For 9 crystals of space group Pmm2, the mean nearest-neighbour distance and density were calculated in SIESTA 5.4.2 at the AM05 level and are listed below. Unlike the other columns, the mean atomic mass is taken from the formula rather than calculated.

```
crystal      mean atomic mass (u)  mean nearest-neighbour distance (Å)  density (g/cm³)
Al4As3P                      45.5                                 2.43              3.4
NbMoSiC                      57.2                                 2.30              7.4
Ga4As3P                      66.8                                 2.42              4.9
GaCu6Sb                      71.6                                 2.56              9.0
InBSbAs                      80.6                                 2.29              5.8
In4As3P                      89.4                                 2.61              5.3
AlIn3Sb2As2                  95.6                                 2.64              5.2
NaScBi2As2                  106.0                                 2.89              6.9
BaPbPI                      125.6                                 2.98              4.4
```

The largest mean nearest-neighbour distance in the table belongs to BaPbPI (2.98 Å), the smallest to InBSbAs (2.29 Å). Crystals with a larger mean nearest-neighbour distance mostly have a higher mean atomic mass as well, though not in every case. Against the tendency, Al4As3P shows a larger mean nearest-neighbour distance than InBSbAs (2.43 Å vs. 2.29 Å), while its mean atomic mass is lower (45.5 u vs. 80.6 u). The series Al4As3P 2.43 Å, Ga4As3P 2.42 Å, In4As3P 2.61 Å replaces one element by the next one down its group. Mean nearest-neighbour distance goes up at some steps and down at others.

Some of these crystals exist only on paper, and calculations like these do not tell which ones can be made.